Calculated density and volume per atom of crystals of two elements

Using VASP 6.6.1 with PBE, we calculated the density and volume per atom of 14 crystals of two elements. The results are tabulated here.

| crystal | structure | density (g/cm³) | volume per atom (Å³) |
|---|---|---|---|
| YbAs | rock salt | 8.41 | 24.47 |
| HoO3 | P-3m1 | 6.44 | 13.73 |
| Cr3B4 | F-43m | 4.30 | 10.99 |
| Si6Ge | P6/mmm | 3.42 | 16.70 |
| Be2Sb | Immm | 4.66 | 16.61 |
| Al2W3 | I4/mmm | 12.80 | 15.71 |
| B5P | C2/m | 2.71 | 8.69 |
| CaS3 | P4/mmm | 3.01 | 18.79 |
| LiAg | CsCl type | 5.87 | 16.25 |
| Ca3H | Fm-3m | 1.42 | 35.36 |
| MgTe4 | Pm-3m | 4.65 | 38.20 |
| Ir4B | Pm-3m | 18.89 | 13.71 |
| Mg2O | R-3m | 2.61 | 13.68 |
| PbH2 | P6_3/mmc | 8.31 | 13.94 |

We see no systematic dependence of density on volume per atom here. Density equals the mean atomic mass divided by the volume per atom. With mass in u and volume in Å³, multiplying by 1.6605 gives g/cm³. Among all entries, Ir4B has the highest density at 18.89 g/cm³, while Ca3H has the lowest at 1.42 g/cm³. Nearly the same volume per atom (13.71 Å³, 13.94 Å³) does not imply similar density, as Ir4B (18.89 g/cm³) and PbH2 (8.31 g/cm³) show.